# Computed values of density and mean nearest-neighbour distance in crystals that contain niobium

The workflow computed density and mean nearest-neighbour distance for 21 crystals that contain niobium. It used PBEsol as the method and CP2K as the program. The results are collected in the following table. Mean atomic masses are taken from the chemical formulas. They are not outputs of the calculations.

```
crystal      structure  density (g/cm³)  mean atomic mass (u)  mean nearest-neighbour distance (Å)
LuScTaNbO8          P2            7.243                 51.81                               1.9520
Y2TaNbO8            C2            6.616                 48.30                               1.9579
NaLiNb2O6           R3            4.293                 31.17                               1.9698
NbVO4            P-4m2            5.845                 34.64                               1.9705
NbCr2WN2          P4mm           10.626                 68.13                               2.0458
NbVC2            P-6m2            5.879                 41.97                               2.0702
Ta2Nb2V2C5N         Pm            9.128                 60.30                               2.0817
K2TaNbO6          P4mm            5.860                 44.80                               2.1119
Ba2NbGaO6       P4/mmm            6.596                 53.33                               2.1518
K2TaNbO6        P4/mmm            5.861                 44.80                               2.1557
HfTiNb2N4         P2/m            9.236                 58.52                               2.1639
ZrTaNb4N6         C2/m            9.291                 60.65                               2.1851
NbMoN2            Pmma            8.711                 54.22                               2.1922
HfNb3N4          P-6m2            9.903                 64.15                               2.2060
Nb2MnSi6          C222            5.554                 45.47                               2.5098
NbP          rock salt            6.424                 61.94                               2.5204
Cs4NbGaCl12       R-3m            3.420                 62.20                               2.6024
TaNbAs2             Cm           10.016                105.92                               2.6134
TiNbMo2          F-43m            8.659                 83.17                               2.7465
NbPd3           I4/mmm           11.307                103.04                               2.7534
Hf3Nb2Se10      I4/mmm            7.570                100.73                               2.7691
```

Of all crystals in the table, NbPd3 has the highest density, with 11.307 g/cm³. Cs4NbGaCl12 has the lowest, with 3.420 g/cm³. Crystals with a higher mean atomic mass mostly have a higher density as well. The tendency does not hold for every pair. For Cs4NbGaCl12, the mean atomic mass is higher than for Y2TaNbO8 (62.20 u and 48.30 u), but the density is lower (3.420 g/cm³ and 6.616 g/cm³). Although the atoms of Cs4NbGaCl12 are heavier than those of Y2TaNbO8, Cs4NbGaCl12 has the lower density. This follows from the larger room its atoms occupy, with a volume per atom of 30.2 Å³ against 12.1 Å³. Averaged over the 6 crystals that contain nitrogen, the density is 9.482 g/cm³. Averaged over the others, it is 6.743 g/cm³.